## A table of crystals of space group P3m1 and their Debye temperature, bulk modulus and Young's modulus

We calculated the Debye temperature, bulk modulus and Young's modulus of 12 crystals of space group P3m1. The method was PET-MAD-S 1.6, and the program was UPET. The results fill the table below.

```
crystal      elastic Debye temperature (K)  bulk modulus (GPa)  Young's modulus (GPa)
Ti2MoCN2                             684.5              268.71                    328
ZrHfN2                               586.0              224.69                    413
ScGaN2                               520.1              154.16                    163
TaWSiC                               467.7              233.24                    356
In3P2N                               302.0               79.59                     90
LiInS2                               251.8               37.25                     41
Sr4Al3InSn4                          247.8               39.52                     64
CdPbSeS                              199.9               59.91                     59
InCuAgAu                             171.2               94.80                     56
CdHg2S3                              156.3               56.06                     34
Hg4Te2SeS                            130.7               42.09                     32
Ca2BiCl                              115.7               25.37                     14
```

In most cases, the crystal with the higher Young's modulus also has the higher Debye temperature. The tendency does not hold for CdPbSeS and LiInS2. With 59 GPa against 41 GPa, CdPbSeS has the higher Young's modulus, but with 199.9 K against 251.8 K, its Debye temperature is lower. Ti2MoCN2 has the highest Debye temperature in the table, at 684.5 K. Ca2BiCl has the lowest, at 115.7 K.